### A table of band gaps for crystals that contain oxygen

We report the band gaps of 7 crystals that contain oxygen, calculated at the r2SCAN-L level with VASP 6.6.1. We used structures previously relaxed at the r2SCAN level. The mean atomic mass is not a calculated result but follows directly from the formula.

| crystal | structure | band gap (eV) | mean atomic mass (u) |
|---|---|---|---|
| HfSnO4 | I4_1md | 2.64 | 60.20 |
| YCu3Bi2O6 | C2/m | 1.75 | 66.12 |
| GeSnO4 | I4_1md | 1.51 | 42.56 |
| ZnO | wurtzite | 0.93 | 40.69 |
| CuO | P4_2/mmc | 0.00 | 39.77 |
| Sc2O | I4_1/amd | 0.00 | 35.30 |
| VO2 | P4_2/mnm | 0.00 | 27.65 |

The mean atomic mass and the band gap broadly rise together: where the mean atomic mass is higher, the band gap is mostly larger. YCu3Bi2O6 and HfSnO4 go against this trend: YCu3Bi2O6 has the higher mean atomic mass of the two (66.12 u against 60.20 u), yet its band gap is smaller (1.75 eV against 2.64 eV).